### Films that contain selenium: surface energy and net spin moment per atom

The table gives surface energy and net spin moment per atom for 14 films that contain selenium, calculated with PBEsol in VASP.

| crystal | crystal structure | film | surface energy (J/m²) | net moment per atom (μB) |
|---|---|---|---|---|
| Ba2TiMnSe6(10-10) | P-3m1 | 18.0 Å | 0.3 | 0.3 |
| KTiSe2(11-20) | R3m | 7.5 Å | 0.3 | 0.2 |
| CrAgTeSe(11-20) | R3m | 6.5 Å | 0.3 | 0.8 |
| Mn2TeSe(11-20) | R3m | 4.2 Å | 0.4 | 2.5 |
| MnSe(001) | rock salt | 10.5 Å | 0.4 | 2.2 |
| GaMo4Se8(001) | F-43m | 15.2 Å | 0.4 | 0.0 |
| NaCrSe2(11-20) | R-3m | 3.7 Å | 0.5 | 0.8 |
| RbGdSe2(11-20) | R-3m | 8.4 Å | 0.6 | 1.8 |
| VCrSe2(10-10) | P-3m1 | 6.3 Å | 0.6 | 0.9 |
| CrCuSe2(11-20) | R3m | 7.4 Å | 0.6 | 0.8 |
| Ba2Mn2Se2OF2(100) | I4/mmm | 8.5 Å | 0.6 | 0.9 |
| Ba2CoAg2Se2O2(100) | I4/mmm | 8.1 Å | 0.7 | 0.2 |
| Fe2TeSe(11-20) | P-6m2 | 7.8 Å | 0.8 | 0.7 |
| FeCo2Se4(001) | C2/m | 5.3 Å | 1.0 | 0.5 |

Across these crystals, surface energy and net spin moment per atom appear unrelated. Net spin moment per atom ranges from 0.0 μB for GaMo4Se8(001) to 2.5 μB for Mn2TeSe(11-20).